Below are distance to the site's neighbours and change in volume per atom of 18 point defects in crystals that contain titanium, calculated with PET-OMat-S using UPET 0.3.1.

<table>
<tr><th>crystal</th><th>crystal structure</th><th>defect</th><th>mean distance to neighbours (Å)</th><th>change in volume (%)</th></tr>
<tr><td>Ti</td><td>hcp</td><td>Sb-doped, cell of 36 atoms</td><td>2.938</td><td>0.55</td></tr>
<tr><td>Ti2SiGe</td><td>Pmmm</td><td>As-doped, cell of 32 atoms</td><td>2.877</td><td>1.16</td></tr>
<tr><td>ZrHf4Ti2IrSi8</td><td>Pm</td><td>Al-doped, cell of 32 atoms</td><td>2.701</td><td>0.58</td></tr>
<tr><td>TiTaAl2Ru2</td><td>Pmm2</td><td>12.5% Co</td><td>2.625</td><td>-0.91</td></tr>
<tr><td>TiFe6Ge6</td><td>P6/mmm</td><td>5.56% Si</td><td>2.573</td><td>-0.68</td></tr>
<tr><td>TiAs</td><td>P6_3/mmc</td><td>Si-doped, cell of 32 atoms</td><td>2.504</td><td>-0.35</td></tr>
<tr><td>TiTa3C4</td><td>Pm-3m</td><td>Zr-doped, cell of 32 atoms</td><td>2.288</td><td>1.28</td></tr>
<tr><td>Ti2N</td><td>I4_1/amd</td><td>P-doped, cell of 30 atoms</td><td>2.288</td><td>3.85</td></tr>
<tr><td>Ti5In2CoN2</td><td>I4/mmm</td><td>20% Zr</td><td>2.276</td><td>4.36</td></tr>
<tr><td>SrTiO3</td><td>cubic perovskite</td><td>7.14% Gd</td><td>2.205</td><td>2.47</td></tr>
<tr><td>Ti2O</td><td>CdI2 type</td><td>5.56% V</td><td>2.152</td><td>-0.02</td></tr>
<tr><td>HfTiO4</td><td>C2</td><td>25% F</td><td>2.116</td><td>4.58</td></tr>
<tr><td>BaTiO3</td><td>R3m</td><td>Sn-doped, cell of 35 atoms</td><td>2.078</td><td>0.83</td></tr>
<tr><td>TiVO4</td><td>Cmmm</td><td>Cr-doped, cell of 24 atoms</td><td>1.996</td><td>-0.09</td></tr>
<tr><td>Li4TiO4</td><td>Cmcm</td><td>Sb-doped, cell of 36 atoms</td><td>1.980</td><td>1.79</td></tr>
<tr><td>TiSi2O6</td><td>C222</td><td>25% Sb</td><td>1.976</td><td>9.46</td></tr>
<tr><td>ZrTiGe2O8</td><td>Immm</td><td>Al-doped, cell of 36 atoms</td><td>1.959</td><td>-0.12</td></tr>
<tr><td>HfTiH4</td><td>R-3m</td><td>Fe-doped, cell of 24 atoms</td><td>1.869</td><td>-2.67</td></tr>
</table>

Distance to the site's neighbours ranges from 1.869 Å for Fe-doped HfTiH4 up to 2.938 Å for Sb-doped Ti. Sorting the table by change in volume per atom leaves the distance to the site's neighbours without any clear pattern. The 8 crystals that contain oxygen have a mean distance to the site's neighbours of 2.058 Å, the others one of 2.494 Å.